Calculated lattice parameter a, formation energy and density for crystals of space group I422

The table below lists the lattice parameter a, formation energy and density of 17 crystals of space group I422, calculated with PBE in Quantum ESPRESSO. The mean atomic mass was not a result of the calculations. It followed from the chemical formula.

| crystal | a (Å) | mean atomic mass (u) | formation energy (eV/atom) | density (g/cm³) |
|---|---|---|---|---|
| SrMgO4 | 4.8056 | 29.3 | −1.4186 | 4.10 |
| Zr4CoCu | 6.5368 | 81.2 | −0.1794 | 7.24 |
| Al4CoPt | 5.9392 | 60.3 | −0.5126 | 6.55 |
| SrCaO4 | 4.9217 | 31.9 | −1.7555 | 4.11 |
| LiInPt2F8 | 5.4108 | 55.3 | −1.7119 | 7.12 |
| NiHgPb4 | 7.5286 | 181.3 | 0.1206 | 11.50 |
| Al4CuPt | 6.1228 | 61.1 | −0.4462 | 6.48 |
| BaSrO4 | 5.1981 | 48.2 | −1.6551 | 5.16 |
| HgPtPb4 | 7.5596 | 204.1 | −0.0356 | 12.54 |
| LiInNi2F8 | 5.1964 | 32.6 | −2.0874 | 4.73 |
| Zr4CoAu | 6.6681 | 103.5 | −0.2899 | 8.68 |
| MnAl4Cu | 5.9332 | 37.7 | −0.1892 | 4.07 |
| ZnCdCu2F8 | 5.3112 | 38.1 | −1.8215 | 5.26 |
| TiFeSb4 | 6.6475 | 98.5 | −0.1199 | 7.72 |
| LiCr2InF8 | 5.2977 | 31.5 | −2.4632 | 4.29 |
| In4NiAg | 6.7683 | 104.3 | −0.0322 | 8.26 |
| MnAl4Au | 6.1642 | 60.0 | −0.1609 | 6.06 |

A higher mean atomic mass mostly went together with a larger lattice parameter a. The trend did not hold for BaSrO4 compared with MnAl4Cu. Although BaSrO4 had the higher mean atomic mass (48.2 u versus 37.7 u), its lattice parameter a (5.1981 Å) was smaller than that of MnAl4Cu (5.9332 Å). Another departure from the tendency was recorded for LiInNi2F8 against LiCr2InF8. Although LiInNi2F8 had the higher mean atomic mass of the two (32.6 u versus 31.5 u), its lattice parameter a was smaller than that of LiCr2InF8 (5.1964 Å versus 5.2977 Å). Averaged over the 3 crystals that contain strontium, the lattice parameter a was 4.9751 Å. For the rest it was 6.2203 Å.